Table of maximum atomic spin moment and density for crystals that contain vanadium

The table holds the maximum atomic spin moment and density of 15 crystals that contain vanadium. All values are my own calculations with PBEsol, run in Quantum ESPRESSO 7.5.

<table>
<tr><th>crystal</th><th>max. spin moment of an atom (μB)</th><th>density (g/cm³)</th></tr>
<tr><td>Ti3VO8 (Cm)</td><td>0.614</td><td>3.8</td></tr>
<tr><td>TiV2AgO6 (Cm)</td><td>1.051</td><td>4.4</td></tr>
<tr><td>NaVO2 (C2/m)</td><td>1.216</td><td>4.4</td></tr>
<tr><td>TiVO4 (Pc)</td><td>0.713</td><td>4.5</td></tr>
<tr><td>VF2 (fluorite)</td><td>2.373</td><td>4.5</td></tr>
<tr><td>VO2 (rutile)</td><td>0.814</td><td>4.8</td></tr>
<tr><td>VS (rock salt)</td><td>1.300</td><td>5.0</td></tr>
<tr><td>NbV3O8 (Cmmm)</td><td>1.024</td><td>5.1</td></tr>
<tr><td>V2CdSnO6 (R3)</td><td>0.913</td><td>5.9</td></tr>
<tr><td>Zr2VN (P6_3/mmc)</td><td>1.123</td><td>6.6</td></tr>
<tr><td>Ti2V3Ge3 (P6_3/mcm)</td><td>0.695</td><td>6.6</td></tr>
<tr><td>V2TeSe (C2/m)</td><td>1.863</td><td>7.1</td></tr>
<tr><td>VCo2Sn (Heusler)</td><td>1.069</td><td>9.1</td></tr>
<tr><td>HfV (WC type)</td><td>0.965</td><td>10.7</td></tr>
<tr><td>Ta3VC2 (P6_3/mmc)</td><td>0.982</td><td>13.2</td></tr>
</table>

The highest density here belongs to Ta3VC2, at 13.2 g/cm³. At the other end is Ti3VO8, with 3.8 g/cm³. I see no clear relation between the density and the maximum atomic spin moment in this table. The 7 crystals that contain oxygen have a mean density of 4.7 g/cm³, the others one of 7.8 g/cm³.